The table below lists the calculated shear modulus and mean nearest-neighbour distance of 10 crystals of space group P3m1 that contain sulfur. All values were obtained with SevenNet-0 in SevenNet.

| crystal | shear modulus (GPa) | mean nearest-neighbour distance (Å) |
|---|---|---|
| Cd3HgSe2S2 | 13 | 2.616 |
| MgHg5Se3S3 | 11 | 2.608 |
| Cd7HgTe2S6 | 12 | 2.607 |
| MgCd5Se3S3 | 15 | 2.586 |
| Mn5HgSe2S4 | 5 | 2.467 |
| Zn3Cd3Se2S4 | 19 | 2.459 |
| Zn2TeS | 14 | 2.458 |
| Zn2Hg2SeS3 | 15 | 2.450 |
| MgZn5Se3S3 | 24 | 2.418 |
| HfTiSO | 47 | 2.304 |

Among these crystals, Cd3HgSe2S2 has the largest mean nearest-neighbour distance, at 2.616 Å, and HfTiSO the smallest, at 2.304 Å. As a rule, though not without exceptions, the shear modulus falls as the mean nearest-neighbour distance rises. The trend fails for Cd3HgSe2S2 against Mn5HgSe2S4: Cd3HgSe2S2 leads in mean nearest-neighbour distance (2.616 Å against 2.467 Å), but its shear modulus is higher (13 GPa against 5 GPa). The sequence MgZn5Se3S3 2.418 Å, MgCd5Se3S3 2.586 Å, MgHg5Se3S3 2.608 Å exchanges one element for the next one down its group, and the mean nearest-neighbour distance increases steadily along the way.